The table below gives density of states near the Fermi level and Fermi velocity for 10 crystals of two elements, calculated with PBEsol using VASP 6.6.1. Before these calculations, all structures had been relaxed with PBE. The column with the mean atomic mass was not calculated. It is simply worked out from the chemical formula.

\begin{tabular}{lrrrr}
\hline
crystal & structure & DOS within 0.2 eV of the Fermi level (states/eV per atom) & mean Fermi velocity (×10⁵ m/s) & mean atomic mass (u) \\
\hline
HfSi & NiAs type & 0.3 & 4.59 & 103.3 \\
InCu & P4/mmm & 0.4 & 11.12 & 89.2 \\
MoP & WC type & 0.4 & 6.03 & 63.5 \\
IrSn & NiAs type & 0.4 & 7.54 & 155.5 \\
HfPd2 & I4/mmm & 0.6 & 4.24 & 130.4 \\
NbN & zinc blende & 0.7 & 3.83 & 53.5 \\
TiRe & Cmmm & 1.0 & 4.47 & 117.0 \\
RhRu & C2/m & 1.2 & 4.95 & 102.0 \\
NiMo & P4/nmm & 1.3 & 2.12 & 77.3 \\
CrNi3 & R-3m & 1.6 & 2.37 & 57.0 \\
\hline
\end{tabular}

Across the table, a higher Fermi velocity tends to go with a lower density of states near the Fermi level. RhRu and HfPd2 go against this tendency. RhRu has the higher Fermi velocity of the two (4.95 ×10⁵ m/s against 4.24 ×10⁵ m/s), yet its density of states near the Fermi level (1.2 states/eV per atom) is higher than that of HfPd2 (0.6 states/eV per atom). The highest Fermi velocity here is that of InCu, 11.12 ×10⁵ m/s, and the lowest is that of NiMo, 2.12 ×10⁵ m/s.